Here we turn to 12 crystals of space group Immm that contain sulfur. Their lattice parameter b, lattice parameter a and density, as calculated with PET-MAD-S 1.6 in UPET, are listed in the table that follows.

```
crystal    b (Å)  a (Å)  density (g/cm³)
Pb5Se2S3    6.07   4.28              7.7
Pb5Se4S     6.15   4.34              7.9
Zn3Se2S     5.24   3.69              6.0
Pb7Se5S2    6.13   4.33              7.9
Pb3Se2S     6.12   4.32              7.8
Ge3Se2S     5.57   3.93              5.2
Ba2SrS3     6.31   4.44              4.1
MgPb2SeS2   5.86   4.02              6.6
Ge5SeS4     5.47   3.86              4.6
Hg5SeS4     5.64   3.93              9.2
Ge5Se4S     5.60   3.95              5.4
Cd5Se4S     5.64   3.98              6.8
```

In the table, Ba2SrS3 has the largest lattice parameter a and Zn3Se2S the smallest, with values of 4.44 Å and 3.69 Å respectively. In most cases, a crystal with a larger lattice parameter a also has a larger lattice parameter b, though this should be read as a tendency rather than a strict rule. Ge5Se4S is one case that doesn't fit. Its lattice parameter a of 3.95 Å is larger than the 3.93 Å of Hg5SeS4. Its lattice parameter b of 5.60 Å is smaller than the 5.64 Å of Hg5SeS4. Among the crystals, 5 contain lead. Their lattice parameter a averages 4.26 Å, and that of the others averages 3.97 Å.